Below are the formation energy, volume per atom, minimum direct gap and density of 6 crystals of three elements. Each value was computed with vdW-DF2 in VASP.

| crystal | structure | formation energy (eV/atom) | volume per atom (Å³) | minimum direct gap (eV) | density (g/cm³) |
|---|---|---|---|---|---|
| LiBS2 | I-42d | −0.959 | 15.41 | 2.859 | 2.2 |
| LiAlO2 | R3m | −2.909 | 10.55 | 1.960 | 2.6 |
| Si7GeC8 | F-43m | −0.169 | 11.09 | 2.001 | 3.4 |
| BaSiF6 | R-3m | −3.715 | 13.80 | 7.193 | 4.2 |
| BaGeF6 | R-3m | −3.261 | 14.74 | 4.985 | 4.6 |
| BaSnF6 | R-3m | −3.288 | 16.10 | 4.394 | 4.8 |

BaSiF6 has the largest minimum direct gap in the table (7.193 eV). The smallest minimum direct gap is found for LiAlO2 (1.960 eV). As a rule, a higher formation energy goes with a smaller minimum direct gap, though not in every case. LiBS2 and LiAlO2 run against this tendency. Although the formation energy of LiBS2 is higher, −0.959 eV/atom as against −2.909 eV/atom, its minimum direct gap (2.859 eV) is larger than that of LiAlO2 (1.960 eV). The 3 crystals that contain fluorine have a mean minimum direct gap of 5.524 eV. For the others the mean is 2.273 eV. In the series BaSiF6 7.193 eV, BaGeF6 4.985 eV, BaSnF6 4.394 eV, one element is replaced at each step by the next element down its group, and the minimum direct gap decreases every time.